## Calculated elastic constant C11, volume per atom and shear modulus across crystals of space group I-4

Using UPET 0.3.1 with PET-OMat-S, we calculated the elastic constant C11, volume per atom and shear modulus of 12 crystals of space group I-4, and the results are collected in the table.

| crystal | C11 (GPa) | volume per atom (Å³) | shear modulus (GPa) |
|---|---|---|---|
| ZrGe5Pb4 | 44 | 32.8 | 5.26 |
| BeSO4 | 86 | 12.3 | 38.30 |
| VCu4O4 | 154 | 11.7 | 23.56 |
| GaCuHg2Te4 | 55 | 32.2 | 17.65 |
| LiZnAsO4 | 73 | 13.4 | 22.84 |
| LiZnPO4 | 90 | 12.3 | 28.03 |
| MgCu2SnTe4 | 56 | 30.7 | 16.68 |
| Al4GaP5 | 135 | 20.9 | 48.02 |
| Cu2HgSiSe4 | 76 | 23.3 | 22.04 |
| LiAl2AgTe4 | 47 | 31.0 | 14.68 |
| BAsO4 | 114 | 12.0 | 43.42 |
| MnCuAgSiTe4 | 60 | 29.3 | 16.98 |

Among all entries, ZrGe5Pb4 shows the largest volume per atom (32.8 Å³) and VCu4O4 the smallest (11.7 Å³). Volume per atom and elastic constant C11 tend to move in opposite directions here: where the volume per atom is larger, the elastic constant C11 is usually lower. For Al4GaP5 (volume per atom 20.9 Å³, elastic constant C11 135 GPa) and BeSO4 (volume per atom 12.3 Å³, elastic constant C11 86 GPa), the tendency fails: the larger volume per atom belongs to Al4GaP5, yet its elastic constant C11 is higher. Mean volume per atom: 12.3 Å³ for the 5 crystals that contain oxygen, 28.6 Å³ for the others.